Here we collect 9 crystals of space group R-3m that contain oxygen. For each, the lattice parameter c, mean nearest-neighbour distance and effective hole mass were calculated with PBE+D3(BJ), using CP2K.

```
crystal    c (Å)  mean nearest-neighbour distance (Å)  hole mass (mₑ)
RbBiO2    19.642                               2.5773           1.812
LiBiO2    15.595                               2.3654           1.081
RbKSn2O3  14.336                               2.3577           0.207
Sr2SO     19.540                               2.7349           0.619
Sr2TeO    21.130                               2.8532           0.378
LiAsO2    14.997                               2.1953           0.981
KBiO2     18.748                               2.5377           2.103
CsBiO2    20.537                               2.6263           1.433
Sr2SeO    20.065                               2.7763           0.511
```

The largest effective hole mass in the table belongs to KBiO2 (2.103 mₑ). The smallest effective hole mass belongs to RbKSn2O3 (0.207 mₑ). We find no clear connection between the effective hole mass and the mean nearest-neighbour distance in these crystals. The 4 crystals that contain bismuth have a mean effective hole mass of 1.607 mₑ, while the others have a mean of 0.539 mₑ.